In the table that follows, 14 films with (11-20) faces are listed together with their band gap, ionisation energy and electron affinity, as calculated with HSE06 in the unnamed plane-wave code. Relaxation of the crystal structures had been carried out with r2SCAN before the present calculations were made.

| crystal | crystal structure | film | band gap (eV) | ionisation energy (eV) | electron affinity (eV) |
|---|---|---|---|---|---|
| LaYO3(11-20) | P-3m1 | 7.5 Å | 3.864 | 4.94 | 1.1 |
| KYS2(11-20) | R-3m | 6.1 Å | 2.819 | 4.84 | 2.0 |
| NaCoO2(11-20) | R-3m | 5.8 Å | 2.637 | 4.94 | 2.3 |
| ScInN2(11-20) | R-3m | 11.5 Å | 1.291 | 4.53 | 3.2 |
| MgZn2N2(11-20) | P-3m1 | 6.6 Å | 1.715 | 4.97 | 3.3 |
| SnPbSe2(11-20) | R-3m | 8.7 Å | 1.438 | 4.86 | 3.4 |
| GaAlN2(11-20) | R3m | 4.7 Å | 2.554 | 5.97 | 3.4 |
| In4CdSb4S(11-20) | R3m | 4.5 Å | 1.782 | 5.26 | 3.5 |
| Zn3Hg2SeS4(11-20) | R3m | 4.0 Å | 2.873 | 6.39 | 3.5 |
| Hg3TeS2(11-20) | P3m1 | 4.4 Å | 2.022 | 5.83 | 3.8 |
| Ga2In3As3P2(11-20) | R3m | 6.2 Å | 1.043 | 5.47 | 4.4 |
| AlInP2(11-20) | R3m | 6.0 Å | 1.347 | 5.94 | 4.6 |
| CaRu2O6(11-20) | P-31m | 5.2 Å | 0.727 | 5.33 | 4.6 |
| MnNiF6(11-20) | R-3 | 12.4 Å | 0.466 | 9.11 | 8.6 |

Among the crystals listed, LaYO3(11-20) has the largest band gap, at 3.864 eV, whereas the smallest band gap, 0.466 eV, belongs to MnNiF6(11-20). The electron affinity and the band gap are broadly related in the opposite sense, a larger electron affinity usually going with a smaller band gap.

Comparison of Hg3TeS2(11-20) with ScInN2(11-20) shows a departure from this pattern. The electron affinity of Hg3TeS2(11-20) is larger (3.8 eV compared with 3.2 eV), whereas its band gap is larger (2.022 eV compared with 1.291 eV). Another deviation is observed for Zn3Hg2SeS4(11-20) and MgZn2N2(11-20). Of the two, the larger electron affinity belongs to Zn3Hg2SeS4(11-20), at 3.5 eV against 3.3 eV, whereas the band gap of Zn3Hg2SeS4(11-20) is larger, at 2.873 eV against 1.715 eV.